# Point defects in crystals that contain zirconium: calculated outward shift of the neighbours, density of states near the Fermi level, maximum shift of a host atom and defect formation energy

Below are 11 point defects in crystals that contain zirconium with their outward shift of the neighbours, density of states near the Fermi level, maximum shift of a host atom and defect formation energy, as calculated using VASP with PBE.

| crystal | crystal structure | defect | mean outward shift of neighbours (Å) | DOS within 0.4 eV of the Fermi level (states/eV per atom) | max. shift of a host atom (Å) | defect formation energy (eV) |
|---|---|---|---|---|---|---|
| ZrMoN2 | P-6m2 | Zr vacancy, cell of 31 atoms | -0.04 | 0.50 | 0.16 | 3.301 |
| ZrTiN2 | R-3m | Ti vacancy, cell of 27 atoms | 0.11 | 0.30 | 0.12 | 2.876 |
| ZrTiN | Pmn2_1 | Ti-on-Zr antisite, cell of 24 atoms | -0.08 | 0.56 | 0.09 | -0.022 |
| ZrHfN2 | P-6m2 | N vacancy, cell of 35 atoms | 0.03 | 0.29 | 0.09 | 3.318 |
| ZrTiNbN3 | Imm2 | N vacancy (site 1 of 3), cell of 29 atoms | 0.06 | 0.43 | 0.08 | 2.392 |
| ZrNbN2 | P-6m2 | N vacancy, cell of 35 atoms | 0.01 | 0.41 | 0.07 | 2.809 |
| Zr4CuHg | P4/mmm | Zr-on-Hg antisite, cell of 24 atoms | 0.00 | 0.94 | 0.05 | 0.725 |
| Zr | hcp | Zr vacancy, cell of 35 atoms | -0.02 | 1.15 | 0.04 | 2.065 |
| ZrHfCN | R3m | Hf-on-Zr antisite, cell of 28 atoms | -0.02 | 0.24 | 0.03 | -0.112 |
| ZrHfW4 | F-43m | W-on-Hf antisite, cell of 24 atoms | -0.01 | 0.48 | 0.02 | 1.735 |
| Zr2TaNbN4 | P-6m2 | Ta-on-Nb antisite, cell of 32 atoms | -0.01 | 0.38 | 0.01 | 0.067 |

Maximum shift of a host atom ranges from 0.01 Å for the Ta-on-Nb antisite in Zr2TaNbN4 up to 0.16 Å for the Zr vacancy in ZrMoN2. By and large, defect formation energy increases along with maximum shift of a host atom across these crystals. Against the tendency, the Ti-on-Zr antisite in ZrTiN shows a larger maximum shift of a host atom than the Zr vacancy in Zr (0.09 Å vs. 0.04 Å), while its defect formation energy is lower (-0.022 eV vs. 2.065 eV). Splitting the table, the 8 crystals that contain nitrogen average 0.08 Å in maximum shift of a host atom, while the remaining ones average 0.04 Å.